Here are calculated formation energies for 7 crystals of space group Immm. The calculations were done with PBE in CP2K. The mean atomic mass needs no calculation and follows directly from each formula.

<table>
<tr><th>crystal</th><th>mean atomic mass (u)</th><th>formation energy (eV/atom)</th></tr>
<tr><td>HfSi3O8</td><td>32.6</td><td>−2.6669</td></tr>
<tr><td>Sr2CuO3</td><td>47.8</td><td>−2.0784</td></tr>
<tr><td>LaSc2S3</td><td>54.2</td><td>−1.9479</td></tr>
<tr><td>LuY2N3</td><td>65.8</td><td>−1.8076</td></tr>
<tr><td>Pd2Pt4Si2Ge</td><td>124.7</td><td>−0.5599</td></tr>
<tr><td>Ni2Mo</td><td>71.1</td><td>−0.0845</td></tr>
<tr><td>Pd2Pt</td><td>136.0</td><td>−0.0098</td></tr>
</table>

I see a general tendency for a higher formation energy to go with a higher mean atomic mass. One exception is Ni2Mo: its formation energy is higher than that of Pd2Pt4Si2Ge (−0.0845 eV/atom against −0.5599 eV/atom), yet its mean atomic mass is lower (71.1 u against 124.7 u). Formation energy ranges from −2.6669 eV/atom for HfSi3O8 up to −0.0098 eV/atom for Pd2Pt.